Table of calculated density, band gap and mean nearest-neighbour distance for crystals that contain potassium

Calculations with r2SCAN in VASP were carried out for 17 crystals that contain potassium. The table gives the resulting density, band gap and mean nearest-neighbour distance. Mean atomic masses are included for reference. They follow from the formula and are not outputs of the calculations. Calculations of this kind do not establish whether all of these crystals can be synthesised, and some of them exist only on paper.

| crystal | mean atomic mass (u) | density (g/cm³) | band gap (eV) | mean nearest-neighbour distance (Å) |
|---|---|---|---|---|
| RbKZrF6 (P-3m1) | 36.6 | 3.71 | 7.45 | 2.193 |
| KScF4 (I-4m2) | 26.7 | 2.75 | 6.46 | 2.050 |
| K2TeO3 (P-3) | 42.3 | 3.50 | 3.89 | 2.162 |
| KPbBr3 (Pnma) | 97.2 | 4.80 | 3.72 | 3.083 |
| K2TeCl6 (P2_1/c) | 46.5 | 2.59 | 3.03 | 2.692 |
| KLaSn2O6 (I-42m) | 51.1 | 6.39 | 2.42 | 2.167 |
| KNaH4N2 (Pm) | 11.8 | 1.61 | 2.38 | 1.397 |
| K3MoF6 (Fm-3m) | 32.7 | 2.98 | 2.29 | 2.316 |
| K2S3 (Cmc2_1) | 34.9 | 2.12 | 1.63 | 2.514 |
| KGe2BiO6 (I-42m) | 48.9 | 7.42 | 1.62 | 2.032 |
| KVF3 (cubic perovskite) | 29.4 | 3.46 | 1.58 | 2.237 |
| K2AgAs (Cmcm) | 65.2 | 3.64 | 1.48 | 2.977 |
| KHgO (C2/m) | 85.2 | 5.65 | 1.14 | 2.410 |
| K4HgAs2 (R-3m) | 72.4 | 3.15 | 1.08 | 2.998 |
| KPb2 (cubic Laves) | 151.2 | 7.04 | 0.00 | 3.550 |
| KScRu2O6 (P4/mmm) | 38.2 | 5.51 | 0.00 | 2.069 |
| KCoF3 (P4/mmm) | 31.0 | 3.92 | 0.00 | 2.180 |

At the two ends of the range in mean nearest-neighbour distance are KNaH4N2, with 1.397 Å, and KPb2, with 3.550 Å. In general, the mean nearest-neighbour distance is larger where the mean atomic mass is higher, with some exceptions. The tendency does not hold for KGe2BiO6 and KVF3: with 48.9 u the mean atomic mass of KGe2BiO6 is higher than the 29.4 u of KVF3, while the mean nearest-neighbour distance of KGe2BiO6, 2.032 Å, is smaller than that of KVF3, 2.237 Å. The comparison of KLaSn2O6 with K2S3 gives a further counterexample. Here KLaSn2O6 has the higher mean atomic mass (51.1 u versus 34.9 u), and its mean nearest-neighbour distance, at 2.167 Å, is nevertheless smaller than the value of 2.514 Å for K2S3.